Computed values of mean nearest-neighbour distance and density for crystals of space group I4_1md

The table below lists the mean nearest-neighbour distance and density of 10 crystals of space group I4_1md, as calculated with SevenNet-0 in SevenNet 0.13.0. No calculation is needed for the mean atomic mass, which is determined by the formula of each crystal.

| crystal | mean nearest-neighbour distance (Å) | density (g/cm³) | mean atomic mass (u) |
|---|---|---|---|
| SnSiO4 | 1.823 | 5.7 | 35.13 |
| CrMoB2 | 2.032 | 7.5 | 42.39 |
| ZrRuO4 | 2.027 | 5.9 | 42.72 |
| HfVO4 | 1.964 | 7.0 | 48.90 |
| NbN | 2.248 | 8.0 | 53.46 |
| NbP | 2.533 | 6.3 | 61.94 |
| YAgSeO | 2.393 | 6.2 | 72.94 |
| NbAs | 2.638 | 7.7 | 83.91 |
| WP | 2.463 | 12.2 | 107.41 |
| LaInPb | 3.052 | 7.9 | 153.64 |

At one end of the range lies LaInPb, whose mean nearest-neighbour distance of 3.052 Å is the largest in the table. At the other end lies SnSiO4, with 1.823 Å. The mean nearest-neighbour distance and the mean atomic mass are seen to rise together in most cases, so that crystals with a larger mean nearest-neighbour distance tend to show a higher mean atomic mass. If CrMoB2 is compared with HfVO4, the tendency is seen to be reversed. The mean nearest-neighbour distance of CrMoB2 (2.032 Å) is larger than that of HfVO4 (1.964 Å), whereas its mean atomic mass (42.39 u) is lower than that of HfVO4 (48.90 u).